## Calculated electron affinity, ionisation energy, mean nearest-neighbour distance and band gap of films that contain tin

Using PBE as implemented in GPAW, we computed the electron affinity, ionisation energy, mean nearest-neighbour distance and band gap of 11 films that contain tin. The table below summarizes these values.

| crystal | crystal structure | film | electron affinity (eV) | ionisation energy (eV) | mean nearest-neighbour distance (Å) | band gap (eV) |
|---|---|---|---|---|---|---|
| SiSnC2(11-20) | P6_3mc | 6.7 Å | 4.4 | 5.015 | 1.907 | 0.6 |
| GeSnO4(100) | I-4m2 | 7.8 Å | 5.3 | 6.792 | 1.911 | 1.5 |
| ZnSnO3(001) | C2/m | 18.0 Å | 6.3 | 7.576 | 1.974 | 1.3 |
| BaSnF6(11-20) | R-3 | 7.6 Å | 4.0 | 9.331 | 2.087 | 5.3 |
| ZnSnAs2(11-20) | P3m1 | 8.4 Å | 4.4 | 4.940 | 2.515 | 0.5 |
| SnS(010) | Pnma | 8.1 Å | 4.0 | 5.095 | 2.561 | 1.1 |
| SnPb2TeS2(11-20) | P3m1 | 8.7 Å | 3.5 | 4.436 | 2.756 | 1.0 |
| Sn3TeSe2(100) | Immm | 4.4 Å | 3.7 | 4.369 | 2.818 | 0.7 |
| CdSn2Te2Se(010) | P2_1/m | 4.4 Å | 4.1 | 4.981 | 2.823 | 0.9 |
| CdSnTe2(11-20) | R-3m | 4.5 Å | 4.1 | 4.934 | 2.846 | 0.8 |
| Mg2Sn(111) | antifluorite | 7.9 Å | 3.1 | 3.526 | 2.883 | 0.5 |

In general, the ionisation energy is lower where the mean nearest-neighbour distance is larger, although the trend is not strict. Compare BaSnF6(11-20) with SiSnC2(11-20). The mean nearest-neighbour distance is larger for BaSnF6(11-20) (2.087 Å against 1.907 Å), but the ionisation energy of BaSnF6(11-20) is higher (9.331 eV against 5.015 eV). Of all the entries, Mg2Sn(111) reaches the largest mean nearest-neighbour distance, 2.883 Å, whereas SiSnC2(11-20) shows the smallest, 1.907 Å.